Mean nearest-neighbour distance and effective electron mass across crystals of space group P4/mmm that contain oxygen

For 12 crystals of space group P4/mmm that contain oxygen, the mean nearest-neighbour distance and effective electron mass given here were computed with PBEsol, using Quantum ESPRESSO.

| crystal | mean nearest-neighbour distance (Å) | electron mass (mₑ) |
|---|---|---|
| SrHfSnPbO6 | 2.205 | 0.431 |
| LaScAl2O6 | 1.983 | 0.742 |
| La2AlGaO6 | 2.051 | 0.531 |
| CaHf2PbO6 | 2.207 | 0.615 |
| SrCaHf2O6 | 2.213 | 0.488 |
| Y2ScAlO6 | 2.026 | 0.485 |
| Ba2SeO | 3.079 | 0.396 |
| YBi2O4F | 2.352 | 0.246 |
| BaSn2PbO6 | 2.215 | 0.222 |
| HfSnPb2O6 | 2.207 | 0.281 |
| SrTi2GeO6 | 2.084 | 0.573 |
| Sr2ZrPbO6 | 2.243 | 0.229 |

Of the crystals in the table, Ba2SeO has the largest mean nearest-neighbour distance, at 3.079 Å, and LaScAl2O6 has the smallest, at 1.983 Å. The mean nearest-neighbour distance and the effective electron mass largely move against each other, and a smaller effective electron mass is found mostly among the crystals whose mean nearest-neighbour distance is larger. Not every pair follows it, however. For CaHf2PbO6 the mean nearest-neighbour distance is 2.207 Å and for Y2ScAlO6 it is 2.026 Å, so CaHf2PbO6 has the larger mean nearest-neighbour distance, but its effective electron mass of 0.615 mₑ is larger than the 0.485 mₑ found for Y2ScAlO6.